This page collects 11 crystals that contain chlorine together with their density, Debye temperature and Young's modulus, which we calculated with PBE+D3(BJ) using CP2K 2026.2. Note on the columns: the mean atomic mass follows from the formula alone and does not depend on the calculations.

```
crystal                     density (g/cm³)  elastic Debye temperature (K)  Young's modulus (GPa)  mean atomic mass (u)
Au2ICl (Amm2)                         8.611                         116.28                  24.96                139.07
Cd2AsCl (P3m1)                        4.753                         127.42                  18.05                 83.80
Cd2AsCl (R3m)                         4.720                         134.03                  19.81                 83.80
CsPbCl3 (cubic perovskite)            4.074                         161.61                  27.44                 89.29
BaCl2 (P-62m)                         3.876                         213.76                  40.14                 69.41
BaCl2 (Pnma)                          3.852                         193.94                  33.21                 69.41
CsRbCl2 (P4/mmm)                      3.596                         178.20                  27.12                 72.32
BaCl2 (fluorite)                      3.447                         194.66                  32.26                 69.41
RbCl (rock salt)                      2.761                         175.07                  21.62                 60.46
LiCl (rock salt)                      2.212                         467.37                  67.59                 21.20
KCl (rock salt)                       1.994                         237.28                  25.66                 37.27
```

On the whole, the Debye temperature follows the Young's modulus: where the Young's modulus is higher, the Debye temperature tends to be higher too. One exception to this is BaCl2 (Pnma), which has a higher Young's modulus than KCl (33.21 GPa against 25.66 GPa), yet its Debye temperature of 193.94 K is lower than the 237.28 K of KCl.